## Results for films that contain arsenic: ionisation energy, electron affinity and band gap

Below are the ionisation energy, electron affinity and band gap of 13 films that contain arsenic. All values were calculated at the PBEsol level with VASP 6.6.1.

| crystal | crystal structure | film | ionisation energy (eV) | electron affinity (eV) | band gap (eV) |
|---|---|---|---|---|---|
| Sr3As4(010) | Fdd2 | 13.3 Å | 3.41 | 2.776 | 0.631 |
| In2SbAs(110) | – | 9 Å, Sb at the surface | 4.46 | 3.859 | 0.604 |
| In3SbAs2(100) | I-4m2 | 6.6 Å | 4.70 | 4.542 | 0.157 |
| AlGa2In3As3P3(010) | Cm | 12.2 Å | 5.04 | 4.079 | 0.960 |
| Ga3As2P(100) | I-4m2 | 7.9 Å | 5.04 | 4.110 | 0.935 |
| CdSnAs2(11-20) | R-3m | 4.0 Å | 5.09 | 3.964 | 1.122 |
| In6AsP5(010) | Cm | 6.3 Å | 5.10 | 4.668 | 0.434 |
| AlGa3InAs5(010) | Imm2 | 4.1 Å | 5.12 | 3.814 | 1.308 |
| Cd4AsPCl2(11-20) | – | 9 Å, As at the surface | 5.21 | 4.370 | 0.842 |
| GaIn4AsP4(010) | Cm | 4.1 Å | 5.38 | 3.722 | 1.654 |
| Al2Ga3As5(11-20) | R3m | 4.0 Å | 5.39 | 3.761 | 1.632 |
| Al2GaAs2P(11-20) | P3m1 | 4.0 Å | 5.61 | 3.789 | 1.825 |
| Na3AsS4(001) | I-43m | 14.0 Å | 5.95 | 4.296 | 1.649 |

The band gap ranges from 0.157 eV for In3SbAs2(100) to 1.825 eV for Al2GaAs2P(11-20). The ionisation energy and the band gap broadly rise together. Crystals with a higher ionisation energy mostly also have a larger band gap. An exception is Cd4AsPCl2(11-20): its ionisation energy (5.21 eV) is higher than that of CdSnAs2(11-20) (5.09 eV), yet its band gap (0.842 eV) is smaller than that of CdSnAs2(11-20) (1.122 eV).